## Calculated Debye temperature and mean nearest-neighbour distance of crystals of three elements

For 9 crystals of three elements we calculated the Debye temperature and mean nearest-neighbour distance with SevenNet-l3i5, using SevenNet. The results are collected in the table below.

<table>
<tr><th>crystal</th><th>structure</th><th>elastic Debye temperature (K)</th><th>mean nearest-neighbour distance (Å)</th></tr>
<tr><td>CdSnP2</td><td>P-4m2</td><td>260.1</td><td>2.5699</td></tr>
<tr><td>ZrZnP</td><td>P-62m</td><td>266.8</td><td>2.6115</td></tr>
<tr><td>V6AlP</td><td>Pm-3</td><td>413.5</td><td>2.3865</td></tr>
<tr><td>LiNi2Si</td><td>P6_3/mmc</td><td>464.0</td><td>2.3510</td></tr>
<tr><td>Co3Ni4Cu</td><td>P2/m</td><td>471.1</td><td>2.4616</td></tr>
<tr><td>LiTi2O3</td><td>P-3m1</td><td>521.5</td><td>2.0990</td></tr>
<tr><td>Lu2Mn2O7</td><td>Fd-3m</td><td>526.8</td><td>1.9924</td></tr>
<tr><td>Al2Cl3F3</td><td>Fmmm</td><td>538.9</td><td>2.0170</td></tr>
<tr><td>AlGaO3</td><td>R3c</td><td>723.1</td><td>1.9006</td></tr>
</table>

A higher Debye temperature is, on the whole, accompanied by a smaller mean nearest-neighbour distance. The comparison of ZrZnP with CdSnP2 runs counter to this trend. Although ZrZnP has the higher Debye temperature of the two (266.8 K against 260.1 K), its mean nearest-neighbour distance is larger (2.6115 Å against 2.5699 Å).

Of the crystals in the table, 3 contain phosphorus. Their mean Debye temperature is 313.5 K, whereas the remaining crystals average 540.9 K. Of the crystals considered, AlGaO3 has the highest Debye temperature, at 723.1 K, whereas CdSnP2, at 260.1 K, has the lowest.